Crystals of three elements: minimum direct gaps

The following table covers 17 crystals of three elements. The minimum direct gaps given there were calculated in GPAW 26.7.0 with r2SCAN. Unlike the other columns, the mean atomic mass is taken from the formula rather than from the calculations.

```
crystal,structure,minimum direct gap (eV),mean atomic mass (u)
HgZnTe2,P-4m2,0.6,130
TiSi3O8,Immm,2.3,22
Cd4SeS3,P-43m,1.4,78
In2HgTe4,I-4,1.0,134
ZnAg2O4,I4_1/a,1.1,49
Ge5SnN8,Pm,2.1,42
BSi2As,I-42d,0.3,35
WTeO6,P6/mmm,0.8,51
HfGe2N4,Pm,2.1,54
K4PbO4,P-1,2.2,48
Si5GeN8,Cc,5.0,23
BAsO4,I-4,5.8,25
MgZn3F8,Immm,4.9,31
LaNbO4,I4_1/a,4.7,49
MgCrO4,I4_1/amd,2.2,23
ZnSiN2,R-3m,3.4,30
Zr3Si3N8,R3,2.8,34
```

Crystals with a larger minimum direct gap tend, on the whole, to have a lower mean atomic mass. An exception can be seen in HfGe2N4, whose minimum direct gap (2.1 eV) is larger than that of BSi2As (0.3 eV), while its mean atomic mass (54 u) is higher than that of BSi2As (35 u). The tendency does not hold for LaNbO4 and MgCrO4 either. Of these two, LaNbO4 has the larger minimum direct gap (4.7 eV versus 2.2 eV), and yet its mean atomic mass of 49 u is higher than that of MgCrO4, which is 23 u. The 3 crystals that contain tellurium have a mean minimum direct gap of 0.8 eV, the others one of 2.9 eV.